### Calculated values of density, effective hole mass and minimum direct gap for crystals that contain zinc

Using VASP 6.6.1, we computed the density, effective hole mass and minimum direct gap of 11 crystals that contain zinc at the PBE level. The results are listed in the table.

| crystal | density (g/cm³) | hole mass (mₑ) | minimum direct gap (eV) |
|---|---|---|---|
| Zn3CdO4 (Pm) | 5.7 | 0.2 | 0.3 |
| MgZn3Cd2O6 (C222) | 5.4 | 0.4 | 0.5 |
| ZnSnTe2 (P6_3mc) | 4.9 | 0.4 | 0.9 |
| ZnGeN2 (R-3m) | 7.0 | 0.6 | 0.9 |
| Mg3ZnHg2S6 (P3m1) | 4.2 | 0.5 | 1.0 |
| Zn4CdSe4S (Imm2) | 5.0 | 0.2 | 1.1 |
| MgZn3Se4 (Cm) | 4.5 | 0.3 | 1.4 |
| ZnHg2S3 (C2) | 6.2 | 0.8 | 1.6 |
| Mg2Zn4SeS5 (P3m1) | 3.5 | 0.6 | 1.8 |
| La2ZnO4 (Cmce) | 6.7 | 0.8 | 2.2 |
| V2ZnO6 (C2) | 3.4 | 2.2 | 2.5 |

In general, the minimum direct gap increases with the effective hole mass, so that a larger effective hole mass mostly goes along with a larger minimum direct gap. This trend is not without exceptions. ZnGeN2 has a larger effective hole mass than MgZn3Se4 (0.6 mₑ against 0.3 mₑ), yet its minimum direct gap is smaller (0.9 eV against 1.4 eV). The mean effective hole mass is 0.3 mₑ among the 3 crystals that contain cadmium and 0.8 mₑ among the remaining ones. PBE usually gives volumes slightly larger than measured, and so densities slightly too low.